The table lists Fermi velocity and mean nearest-neighbour distance for 18 crystals that contain copper, calculated with LDA in VASP.

<table>
<tr><th>crystal</th><th>mean Fermi velocity (×10⁵ m/s)</th><th>mean nearest-neighbour distance (Å)</th></tr>
<tr><td>CuAgAuSn (F-43m)</td><td>11.20</td><td>2.7828</td></tr>
<tr><td>CuAu2 (I4/mmm)</td><td>10.71</td><td>2.6469</td></tr>
<tr><td>CuPd2Sn (Heusler)</td><td>9.30</td><td>2.6757</td></tr>
<tr><td>NiCuAgSn (F-43m)</td><td>8.77</td><td>2.6528</td></tr>
<tr><td>Li2CuBi (Heusler)</td><td>7.48</td><td>2.7305</td></tr>
<tr><td>InCuPd2 (P4/mmm)</td><td>6.67</td><td>2.7078</td></tr>
<tr><td>CdCuO2 (P4/mmm)</td><td>6.31</td><td>2.0312</td></tr>
<tr><td>NiCu2Hg (P4/mmm)</td><td>5.81</td><td>2.6075</td></tr>
<tr><td>AlNiCu (P3m1)</td><td>5.07</td><td>2.4318</td></tr>
<tr><td>CuRuMo2 (Cmmm)</td><td>4.79</td><td>2.6427</td></tr>
<tr><td>Ta2CuRu (I4/mmm)</td><td>4.78</td><td>2.7291</td></tr>
<tr><td>NiCuBC (Amm2)</td><td>3.45</td><td>1.8112</td></tr>
<tr><td>CuIr (WC type)</td><td>3.07</td><td>2.6108</td></tr>
<tr><td>CuO (P4_2/mmc)</td><td>2.98</td><td>1.9087</td></tr>
<tr><td>CuO (zinc blende)</td><td>2.95</td><td>1.9062</td></tr>
<tr><td>CuO (wurtzite)</td><td>2.40</td><td>1.8743</td></tr>
<tr><td>NiCuRu (Imm2)</td><td>2.14</td><td>2.4935</td></tr>
<tr><td>NiCuRh2 (Cm)</td><td>2.06</td><td>2.5241</td></tr>
</table>

Of all entries, CuAgAuSn has the highest Fermi velocity, 11.20 ×10⁵ m/s, and NiCuRh2 the lowest, 2.06 ×10⁵ m/s. In general, where the Fermi velocity is higher, the mean nearest-neighbour distance is larger too. NiCuBC and NiCuRh2 deviate from this tendency. NiCuBC has the higher Fermi velocity of the two (3.45 ×10⁵ m/s against 2.06 ×10⁵ m/s), yet its mean nearest-neighbour distance is smaller than that of NiCuRh2 (1.8112 Å against 2.5241 Å). CdCuO2 and CuIr also run counter to the tendency. Of the two, CdCuO2 has the higher Fermi velocity (6.31 ×10⁵ m/s versus 3.07 ×10⁵ m/s), while its mean nearest-neighbour distance is smaller (2.0312 Å versus 2.6108 Å). The 3 crystals that contain tin have a mean Fermi velocity of 9.76 ×10⁵ m/s. The others have a mean of 4.71 ×10⁵ m/s.